## Crystals of three elements and their calculated density and volume per atom

The table below lists the density and volume per atom of 13 crystals of three elements. All values were calculated with SevenNet-0 in SevenNet.

| crystal | density (g/cm³) | volume per atom (Å³) |
|---|---|---|
| NbCoCu (Imma) | 9.057 | 13.16 |
| ThSO (P4/nmm) | 8.616 | 18.00 |
| LaAuO2 (P6_3/mmc) | 7.742 | 19.73 |
| VMnAs (P4/nmm) | 7.463 | 13.41 |
| ZnHg2Te3 (P3m1) | 6.858 | 34.28 |
| Cd2SeS (Cc) | 4.969 | 28.06 |
| ZrGeO4 (I-4m2) | 4.844 | 13.02 |
| Ga4As3P (Cm) | 4.836 | 22.95 |
| Na2PdH2 (I4/mmm) | 3.506 | 14.63 |
| MgZn3S4 (Pmm2) | 3.456 | 20.94 |
| Na4SnO3 (Cc) | 3.107 | 17.28 |
| Mg3Se2S (I-4m2) | 2.836 | 25.66 |
| NaHO (Pbcm) | 2.197 | 10.08 |

Sorting by volume per atom does not put the density values into any recognisable order. In these units the relation is simple. The density in g/cm³ equals 1.6605 times the mean atomic mass in u divided by the volume per atom in Å³. Of all crystals in the table, ZnHg2Te3 has the largest volume per atom, at 34.28 Å³, and NaHO the smallest, at 10.08 Å³. Close agreement in volume per atom between NbCoCu and ZrGeO4, at 13.16 Å³ and 13.02 Å³, is not matched in density, which comes to 9.057 g/cm³ and 4.844 g/cm³ respectively. Averaged over the 3 crystals that contain sodium, the volume per atom is 14.00 Å³, and over the remaining ones it is 20.92 Å³.